**The net spin moment per atom and work function of films with (100) faces from calculation**

For each of 18 films with (100) faces, the table gives the net spin moment per atom and work function as calculated with PBE in VASP.

```
crystal,crystal structure,film,net moment per atom (μB),work function (eV)
FeCoB2(100),Pmn2_1,7.5 Å,0.3,5.0
CaCo2P2(100),I4/mmm,7.7 Å,0.0,4.1
AlCo(100),–,"8 Å, Al at the surface",0.3,4.3
NbVO4(100),P-42_1m,9.4 Å,0.3,5.3
Ni3Pd(100),Pmmn,8.4 Å,0.6,5.0
NiPd(100),Pmmn,9.4 Å,0.5,4.6
MnCo2B3(100),–,"8 Å, Mn at the surface",0.5,3.5
MgMnGe(100),P4/nmm,5.8 Å,0.9,4.1
Ni3AuPt(100),–,"8 Å, Au at the surface",0.5,5.0
CaMn2Pb2(100),I4/mmm,6.8 Å,1.2,3.4
Fe7Os2C3(100),–,"8 Å, Os at the surface",1.2,5.2
Mn2FeGe(100),Ama2,4.2 Å,2.2,4.4
GdPd2P2(100),I4/mmm,8.2 Å,1.4,4.0
MnP(100),Pnma,7.8 Å,1.0,4.8
Fe3Co2Ni(100),Cmmm,3.9 Å,2.1,4.7
Fe2Ni3(100),–,"7 Å, Ni at the surface",1.5,4.5
LuMnCoSi2(100),I-4m2,7.7 Å,0.5,4.2
CrO2(100),P4_2/mnm,4.4 Å,0.7,5.9
```

Knowing the net spin moment per atom of a crystal in this set says little about its work function. Averaged over the 5 crystals that contain iron, the net spin moment per atom is 1.5 μB. For the rest it is 0.6 μB. In this set, Mn2FeGe(100) has the largest net spin moment per atom and CaCo2P2(100) the smallest net spin moment per atom, with values of 2.2 μB and 0.0 μB.